## Computed formation energy and effective hole mass of selected crystals of four elements

For 17 crystals of four elements, the formation energy and effective hole mass were calculated with PBEsol+D3 using SIESTA. The results are given in the table. Values of the mean atomic mass were obtained from the formula, not from the calculations.

```json
[
  {"crystal": "AlTlAsP (R3m)", "mean atomic mass (u)": 84.3, "formation energy (eV/atom)": -0.1151, "hole mass (mₑ)": 0.08},
  {"crystal": "Zn2HgTe2Se (I-4m2)", "mean atomic mass (u)": 110.9, "formation energy (eV/atom)": -0.2206, "hole mass (mₑ)": 0.09},
  {"crystal": "Ga6Sb2AsP3 (P1)", "mean atomic mass (u)": 69.1, "formation energy (eV/atom)": -0.2618, "hole mass (mₑ)": 0.11},
  {"crystal": "Al3InHg2Te8 (C2)", "mean atomic mass (u)": 115.6, "formation energy (eV/atom)": -0.3196, "hole mass (mₑ)": 0.21},
  {"crystal": "Al6SbAs2P3 (Cm)", "mean atomic mass (u)": 43.9, "formation energy (eV/atom)": -0.4270, "hole mass (mₑ)": 0.28},
  {"crystal": "AlGaTl2Se4 (I-42m)", "mean atomic mass (u)": 102.7, "formation energy (eV/atom)": -0.6840, "hole mass (mₑ)": 0.47},
  {"crystal": "Al2GaIn3N6 (Cm)", "mean atomic mass (u)": 46.0, "formation energy (eV/atom)": -0.6891, "hole mass (mₑ)": 0.29},
  {"crystal": "ZnCd3SeS3 (R3m)", "mean atomic mass (u)": 72.2, "formation energy (eV/atom)": -0.7178, "hole mass (mₑ)": 0.30},
  {"crystal": "MgCd3Se2S2 (P3m1)", "mean atomic mass (u)": 72.9, "formation energy (eV/atom)": -0.8073, "hole mass (mₑ)": 0.32},
  {"crystal": "Si4GeSnN8 (Pm)", "mean atomic mass (u)": 29.7, "formation energy (eV/atom)": -0.9056, "hole mass (mₑ)": 1.28},
  {"crystal": "MgZn4SeS4 (R3m)", "mean atomic mass (u)": 49.3, "formation energy (eV/atom)": -0.9142, "hole mass (mₑ)": 0.42},
  {"crystal": "Li2CdSnS4 (I-42m)", "mean atomic mass (u)": 46.7, "formation energy (eV/atom)": -0.9767, "hole mass (mₑ)": 0.53},
  {"crystal": "MgZnCdS3 (P3m1)", "mean atomic mass (u)": 49.7, "formation energy (eV/atom)": -1.0039, "hole mass (mₑ)": 0.48},
  {"crystal": "Cs3KNa4Se4 (P-43m)", "mean atomic mass (u)": 70.5, "formation energy (eV/atom)": -1.0769, "hole mass (mₑ)": 1.68},
  {"crystal": "CsK3Na4Se4 (P-43m)", "mean atomic mass (u)": 54.8, "formation energy (eV/atom)": -1.1035, "hole mass (mₑ)": 2.95},
  {"crystal": "Li6HS2I (C2)", "mean atomic mass (u)": 23.4, "formation energy (eV/atom)": -1.2130, "hole mass (mₑ)": 1.11},
  {"crystal": "ZnCdSn2O6 (R3)", "mean atomic mass (u)": 51.1, "formation energy (eV/atom)": -1.5974, "hole mass (mₑ)": 2.25}
]
```

The largest effective hole mass in the table is found for CsK3Na4Se4, with 2.95 mₑ. The smallest effective hole mass is that of AlTlAsP, with 0.08 mₑ. In general, the formation energy is lower where the effective hole mass is larger. An exception is Si4GeSnN8: its effective hole mass is larger than that of MgZnCdS3 (1.28 mₑ against 0.48 mₑ), yet its formation energy is higher (−0.9056 eV/atom against −1.0039 eV/atom). For the 3 crystals that contain phosphorus, the mean effective hole mass is 0.16 mₑ. For the remaining crystals it is 0.88 mₑ.